I used VASP with revPBE to calculate the Fermi velocities for 12 crystals of three elements. The table gives the values I obtained. For the geometry of each crystal I used structures relaxed earlier with PBE. I did not calculate the mean atomic mass, since it can be worked out from the chemical formula alone.

| crystal | mean atomic mass (u) | mean Fermi velocity (×10⁵ m/s) |
|---|---|---|
| TaNbC2 (P-6m2) | 74.47 | 6.20 |
| MnCoPd2 (Pmmm) | 81.68 | 3.05 |
| Al2NiCu (P4/mmm) | 44.05 | 8.81 |
| Nb2AsP (Imm2) | 72.93 | 3.07 |
| Hf2CN (R-3m) | 95.75 | 8.90 |
| Fe2CoCu (Pmmm) | 58.54 | 3.00 |
| Al2PN (R-3m) | 24.74 | 8.01 |
| NbMoN2 (P-6m2) | 54.22 | 3.83 |
| GaAgO2 (P3m1) | 52.40 | 1.29 |
| Ca2CdPd (Amm2) | 74.75 | 4.88 |
| Ti2CN (R-3m) | 30.44 | 5.85 |
| Ba2InBi (Amm2) | 149.62 | 3.10 |

I found the highest Fermi velocity for Hf2CN, at 8.90 ×10⁵ m/s, while the lowest belongs to GaAgO2, at 1.29 ×10⁵ m/s. The Fermi velocity and the mean atomic mass do not seem to be related in any clear way here.